## Calculated volume per atom, longitudinal speed of sound, minimum optical phonon frequency and Poisson's ratio for crystals that contain germanium

I calculated the volume per atom, longitudinal speed of sound, minimum optical phonon frequency and Poisson's ratio of 7 crystals that contain germanium with PET-OMAD-S, using UPET 0.3.1, and collected the results in the following table.

<table>
<tr><th>crystal</th><th>volume per atom (Å³)</th><th>longitudinal speed of sound (km/s)</th><th>min. optical phonon at Γ (cm⁻¹)</th><th>Poisson's ratio</th></tr>
<tr><td>Ge3Te2S (I4/mmm)</td><td>23.6</td><td>4.10</td><td>−140.0</td><td>0.24</td></tr>
<tr><td>SiGe2Sn (P-4m2)</td><td>24.6</td><td>4.48</td><td>55.2</td><td>0.29</td></tr>
<tr><td>W2Ge3 (I4/mmm)</td><td>15.0</td><td>4.86</td><td>84.4</td><td>0.32</td></tr>
<tr><td>TiVGe2 (Pmm2)</td><td>14.7</td><td>5.65</td><td>91.4</td><td>0.32</td></tr>
<tr><td>ZrTaGe2 (R-3m)</td><td>18.6</td><td>4.78</td><td>120.2</td><td>0.32</td></tr>
<tr><td>ZrGeO4 (I4_1/a)</td><td>10.4</td><td>7.45</td><td>158.4</td><td>0.32</td></tr>
<tr><td>ZrPtGe (half-Heusler)</td><td>19.2</td><td>4.69</td><td>177.4</td><td>0.33</td></tr>
</table>

I found that a higher longitudinal speed of sound usually went together with a smaller volume per atom. The trend was broken by SiGe2Sn and Ge3Te2S: although the longitudinal speed of sound of SiGe2Sn (4.48 km/s) was higher than that of Ge3Te2S (4.10 km/s), its volume per atom (24.6 Å³) was larger than that of Ge3Te2S (23.6 Å³). ZrGeO4 came out with the highest longitudinal speed of sound, 7.45 km/s, and Ge3Te2S with the lowest longitudinal speed of sound, 4.10 km/s. The phonon table used negative numbers for imaginary frequencies. Any structure with such a frequency was therefore not stable in this form.